**Calculated minimum direct gap and ionisation energy for sheets that contain cadmium**

For 6 sheets that contain cadmium, the table gives the minimum direct gap and ionisation energy as calculated with LDA using VASP 6.6.1. Structural relaxation preceded these calculations and used PBE+D3(BJ).

| crystal | form | minimum direct gap (eV) | ionisation energy (eV) |
|---|---|---|---|
| CdGeI4 | 3 layers | 2.20 | 6.04 |
| CaCdBr4 | single layer | 3.24 | 7.58 |
| ZnCdP2S6 | single layer | 2.40 | 6.31 |
| CdBiClO2 | 2 layers | 2.93 | 7.31 |
| CdCl2 | 4 layers | 3.31 | 8.11 |
| MgCdCl4 | 2 layers | 3.94 | 8.12 |

The order by ionisation energy and the order by minimum direct gap are identical, without exception. The 3 crystals that contain chlorine have a mean minimum direct gap of 3.39 eV. The others average 2.61 eV. The minimum direct gap ranges from 2.20 eV for CdGeI4 to 3.94 eV for MgCdCl4.